PET-OMat-S calculations performed in UPET provide the formation energy and mean nearest-neighbour distance of the 8 crystals that contain sulfur collected here.

| crystal | structure | formation energy (eV/atom) | mean nearest-neighbour distance (Å) |
|---|---|---|---|
| EuCdTeS | R3m | −1.1090 | 2.92 |
| Cd5TeSe2S2 | R-3m | −0.4349 | 2.83 |
| Ge6Te2Se3S | C2/m | −0.1380 | 2.76 |
| Mg2CdSn2S5 | I4/mmm | −0.7752 | 2.65 |
| BaPdS3 | P6_3/mmc | −0.9051 | 2.60 |
| Zn6Te5S | Cm | −0.5014 | 2.57 |
| Mn2SeS | C2/m | −0.4340 | 2.57 |
| NaGaS2 | I4/mcm | −0.9160 | 2.51 |

The highest formation energy in the table belongs to Ge6Te2Se3S (−0.1380 eV/atom), the lowest formation energy to EuCdTeS (−1.1090 eV/atom). Formation energy and mean nearest-neighbour distance do not appear to be related in any clear way here. For the crystals that contain selenium, 3 in number, the formation energy averages −0.3356 eV/atom. The others average −0.8413 eV/atom.